# Computed mean nearest-neighbour distance and maximum zone-centre phonon frequency without LO shift across crystals of space group I4/mmm

The following values of mean nearest-neighbour distance and maximum zone-centre phonon frequency without LO shift were calculated for 10 crystals of space group I4/mmm with PET-OMat-S, using UPET.

| crystal | mean nearest-neighbour distance (Å) | max. phonon at Γ, no LO shift (cm⁻¹) |
|---|---|---|
| BaMg4 | 3.21 | 209 |
| ScAg2 | 2.93 | 203 |
| In4Ni | 2.91 | 144 |
| BaAl4 | 2.88 | 312 |
| Ge6SnSe7 | 2.67 | 198 |
| Cu8W | 2.49 | 259 |
| Fe2Ni3 | 2.44 | 243 |
| Ni5B | 2.07 | 677 |
| TiRu2CN2 | 2.06 | 784 |
| Sc2NiO4 | 1.89 | 776 |

Across the table, the mean nearest-neighbour distance generally falls as the maximum zone-centre phonon frequency without LO shift rises. The tendency does not hold for BaMg4 and In4Ni. The maximum zone-centre phonon frequency without LO shift of BaMg4 is higher, 209 cm⁻¹ against 144 cm⁻¹, but its mean nearest-neighbour distance, 3.21 Å, is larger than that of In4Ni, 2.91 Å. At 3.21 Å, the mean nearest-neighbour distance of BaMg4 is the largest in the set. That of Sc2NiO4, 1.89 Å, is the smallest.